# A table of band gap, density and effective electron mass for crystals that contain bromine

The following table gives calculated values for the band gap, density and effective electron mass of 13 crystals that contain bromine. The calculations were carried out in VASP with PBEsol.

| crystal | structure | band gap (eV) | density (g/cm³) | electron mass (mₑ) |
|---|---|---|---|---|
| K2HBrO | P2_1/m | 3.59 | 2.596 | 0.4 |
| CaBrCl | Cmmm | 4.71 | 2.853 | 0.6 |
| Cs2GeSnI4Br2 | Pmmm | 0.92 | 4.663 | 0.2 |
| Sb3Se4Br | C2/m | 0.67 | 5.949 | 0.2 |
| Cs2CuBiBr6 | Fm-3m | 0.54 | 5.209 | 0.3 |
| CsPbBrCl2 | P4/mmm | 1.52 | 4.396 | 0.2 |
| RbNa3Br4 | Pm-3m | 3.66 | 3.208 | 0.3 |
| CdHBrO | P6_3mc | 1.55 | 5.410 | 0.2 |
| RbCdBr3 | cubic perovskite | 0.70 | 4.467 | 0.1 |
| Cs2SnPbBr3Cl3 | Pmmm | 0.83 | 4.204 | 0.1 |
| K2PdBr3Cl | Amm2 | 1.19 | 3.427 | 0.8 |
| Li3YBr6 | Fm-3m | 2.95 | 3.235 | 0.4 |
| Rb2Li2Br2O | I4/mmm | 2.04 | 3.635 | 0.4 |

The density ranges from 2.596 g/cm³ for K2HBrO to 5.949 g/cm³ for Sb3Se4Br. Broadly speaking, the band gap decreases as the density increases in this set, so that a higher density generally means a smaller band gap. The tendency does not hold for every pair. Compare CdHBrO and Cs2SnPbBr3Cl3: CdHBrO has the higher density (5.410 g/cm³ against 4.204 g/cm³), while its band gap is larger (1.55 eV against 0.83 eV).